**Point defects in crystals that contain nickel: maximum atomic spin moment, distance to the site's neighbours and density of states near the Fermi level**

This page collects maximum atomic spin moment, distance to the site's neighbours and density of states near the Fermi level for 12 point defects in crystals that contain nickel. All values come from PBE calculations in VASP.

| crystal | crystal structure | defect | max. spin moment of an atom (μB) | mean distance to neighbours (Å) | DOS within 0.4 eV of the Fermi level (states/eV per atom) |
|---|---|---|---|---|---|
| LaNi5 | P6/mmm | 16.7% Ba | 0.37 | 3.147 | 1.14 |
| Ti4Al11Ni | P4mm | 9.09% Si | 0.00 | 2.789 | 0.49 |
| Ni3Pd | Cu3Au type | 4.17% Au | 0.71 | 2.662 | 1.54 |
| AlNi | R-3m | Fe-doped, +1.6% biaxial strain in the (0001) plane, cell of 32 atoms | 1.89 | 2.646 | 0.53 |
| VNiSi | P-62m | 16.7% Sb | 0.70 | 2.564 | 0.94 |
| Fe2Ni | I4/mmm | 20% Zn | 2.53 | 2.544 | 0.79 |
| Fe2Co3Ni3 | Pmmm | 16.7% Mn | 3.01 | 2.542 | 0.98 |
| FeNi3 | I4/mmm | 20% Zn | 2.80 | 2.531 | 1.03 |
| Fe3Ni2 | P4/mmm | 12.5% Co | 2.65 | 2.508 | 0.88 |
| Ni | fcc | Mo-doped, cell of 27 atoms | 0.62 | 2.505 | 1.50 |
| CrNiAs | P-62m | Zn-doped, cell of 27 atoms | 3.14 | 2.476 | 0.64 |
| MnNiGe | P6_3/mmc | 16.7% Al, −2% biaxial strain in the (0001) plane | 2.73 | 2.322 | 0.67 |

Of all crystals in the table, LaNi5 with 16.7% Ba has the largest distance to the site's neighbours (3.147 Å) and MnNiGe with 16.7% Al the smallest (2.322 Å). As a rule, where the maximum atomic spin moment is larger, the distance to the site's neighbours is smaller. Compare Fe2Ni with 20% Zn with Mo-doped Ni: Fe2Ni with 20% Zn has the larger maximum atomic spin moment, 2.53 μB against 0.62 μB, while its distance to the site's neighbours of 2.544 Å is larger than the 2.505 Å of Mo-doped Ni.